### On the volume per atom and formation energy of crystals of space group Pmc2_1 that contain germanium

For 16 crystals of space group Pmc2_1 that contain germanium, the volume per atom and formation energy were computed with VASP using PBEsol. The values are collected in the table below. The mean atomic mass is not a calculated result. It follows directly from the chemical formula.

```
crystal   volume per atom (Å³)  formation energy (eV/atom)  mean atomic mass (u)
Pd4Si3Ge                14.863                      -0.590                 72.82
TiSiGe                  15.068                      -0.505                 49.53
ScNbSiGe                16.537                      -0.697                 59.64
Y2MgGeSb                23.482                      -0.816                 79.30
NiPtGe2                 14.634                      -0.443                 99.76
ScTaSiGe                16.419                      -0.603                 81.66
ScVSiGe                 15.551                      -0.518                 49.15
PdPtGe2                 16.019                      -0.509                111.69
Co4GeSn                 12.193                      -0.054                 71.18
MoSiGe                  14.720                      -0.391                 65.55
TaSiGe                  15.834                      -0.331                 93.89
ScWSiGe                 15.848                      -0.292                 82.38
NiPdSiGe                13.807                      -0.505                 66.46
CoCuSiGe                12.858                      -0.205                 55.80
Pd2SiGe                 15.193                      -0.550                 78.39
GaIr2Ge                 14.822                      -0.316                131.70
```

The table shows a general tendency for the volume per atom to decrease with increasing formation energy, even if individual crystals depart from it. A comparison of ScWSiGe with NiPdSiGe runs the other way. With -0.292 eV/atom against -0.505 eV/atom, the formation energy of ScWSiGe is higher, while its volume per atom, 15.848 Å³ against 13.807 Å³, is larger.

A further exception is provided by TaSiGe and Pd4Si3Ge. Although TaSiGe has the higher formation energy (-0.331 eV/atom against -0.590 eV/atom), its volume per atom is larger than that of Pd4Si3Ge (15.834 Å³ against 14.863 Å³). The formation energy ranges from -0.816 eV/atom for Y2MgGeSb to -0.054 eV/atom for Co4GeSn. Down the group, the formation energy changes direction along the way: ScVSiGe -0.518 eV/atom, ScNbSiGe -0.697 eV/atom, ScTaSiGe -0.603 eV/atom.